## Calculated band gaps across crystals that contain silver

Calculations with mTASK in VASP supply the band gaps of 9 crystals that contain silver, which the following table sets side by side. Before these calculations, r2SCAN relaxes the crystal structures. The mean atomic mass is simple arithmetic on the formula, not an output of the calculations.

```
crystal,structure,mean atomic mass (u),band gap (eV)
Y2ScAg3O6,C2/m,53.5,3.471
Ag2SnTe3,Cmc2_1,119.5,0.478
TlAgTe,Pnma,146.6,1.371
CuAg2AsS4,Aem2,60.3,0.000
CuAgSb2S4,Pmn2_1,67.9,1.343
Cu2AgSbSe4,I-42m,84.1,0.000
CuAg2AsS4,Ama2,60.3,0.000
Mn2GaAgSe4,I-42m,75.4,1.754
CuAg2AsS4,I-42m,60.3,0.771
```

Among the crystals, 5 contain copper. Their mean band gap is 0.423 eV, against 1.768 eV for all the others. We find no obvious pattern linking the mean atomic mass to the band gap across the table.